Here 7 films that contain scandium are compared by their minimum direct gap, electron affinity and ionisation energy, each value calculated with revPBE as implemented in SIESTA 5.4.2. Before these calculations, all structures were relaxed with a different method, PBE.

```
crystal,crystal structure,film,minimum direct gap (eV),electron affinity (eV),ionisation energy (eV)
YScInN3(11-20),P3m1,6.7 Å,1.0,2.4,3.4
ScAlMgO4(11-20),R3m,6.5 Å,3.9,1.7,5.6
Sc2SeC(11-20),R-3m,3.5 Å,1.7,2.4,4.0
Sc2AlN3(001),Immm,9.2 Å,1.1,1.8,2.8
Sc4InN5(110),I4/mmm,4.6 Å,1.1,2.4,3.4
YSc4N5(100),C2/m,18.8 Å,0.4,3.0,3.3
YSc2N3(010),Immm,9.4 Å,0.2,2.7,2.9
```

Reading down the column, YSc4N5(100) has the largest electron affinity, 3.0 eV, and ScAlMgO4(11-20) the smallest, 1.7 eV. As a rule, though not without exceptions, a larger minimum direct gap goes with a smaller electron affinity in this table. Sc2SeC(11-20) runs against this trend. Its minimum direct gap is larger than that of Sc2AlN3(001) (1.7 eV against 1.1 eV), yet its electron affinity is larger (2.4 eV against 1.8 eV).